The table below lists the Debye temperature, shear modulus and mean nearest-neighbour distance of 10 crystals of space group Pm, calculated with PET-OMat-S in UPET 0.3.1.

| crystal | elastic Debye temperature (K) | shear modulus (GPa) | mean nearest-neighbour distance (Å) |
|---|---|---|---|
| HfSi2GeSn2N8 | 416 | 49.7 | 1.847 |
| YScAlGaN4 | 447 | 44.5 | 1.988 |
| MgCdCo2O4 | 339 | 28.7 | 2.018 |
| Co6Pd2Si7Ge | 475 | 75.5 | 2.308 |
| ZnCd2HgS4 | 227 | 20.3 | 2.469 |
| CoNi2PdPt | 373 | 84.9 | 2.558 |
| Zr3Hf4IrSi8 | 378 | 73.5 | 2.573 |
| In2NiCu4Ag | 244 | 29.0 | 2.623 |
| Al2GaInSb4 | 236 | 23.9 | 2.714 |
| CaY2Te3Se | 221 | 22.5 | 2.999 |

- CoNi2PdPt has the highest shear modulus in the table, at 84.9 GPa, and ZnCd2HgS4 the lowest, at 20.3 GPa.
- Crystals with a higher Debye temperature mostly have a higher shear modulus as well.
- It does not hold for YScAlGaN4 and CoNi2PdPt. Here the crystal with the higher Debye temperature, YScAlGaN4 (447 K against 373 K), is also the one whose shear modulus is lower (44.5 GPa against 84.9 GPa).
- On average, the shear modulus comes to 66.2 GPa for the 3 crystals that contain silicon and to 36.3 GPa for the remaining ones.